# Band gaps across crystals of three elements

For 11 crystals of three elements, the table gives the band gaps as calculated with r2SCAN+D3(BJ) in GPAW 26.7.0. Relaxation of the structures was done earlier with HSE06, not with the method used here. The mean atomic mass is not a calculated result but follows from the formula.

| crystal | band gap (eV) | mean atomic mass (u) |
|---|---|---|
| AlAuS2 (I-42d) | 1.29 | 72.02 |
| CdGeP2 (I-42d) | 1.23 | 61.75 |
| Ge2Bi2O7 (Fd-3m) | 2.79 | 61.38 |
| AgGaS2 (P3m1) | 1.25 | 60.43 |
| SbNO (I2_12_12_1) | 1.71 | 50.59 |
| AlAgS2 (P3m1) | 2.29 | 49.74 |
| SrCaO2 (R-3m) | 3.95 | 39.92 |
| AsNO (I2_12_12_1) | 2.99 | 34.98 |
| CaGeO3 (cubic perovskite) | 1.56 | 32.14 |
| CaSiO3 (cubic perovskite) | 5.05 | 23.23 |
| PNO (I2_12_12_1) | 5.87 | 20.33 |

At 5.87 eV, the band gap of PNO is the largest in the table. At 1.23 eV, that of CdGeP2 is the smallest. On the whole, the mean atomic mass is lower where the band gap is larger. Compare Ge2Bi2O7 and CaGeO3: the band gap of Ge2Bi2O7 is larger (2.79 eV against 1.56 eV), but its mean atomic mass is higher (61.38 u against 32.14 u). The 7 crystals that contain oxygen have a mean band gap of 3.42 eV, the others one of 1.52 eV.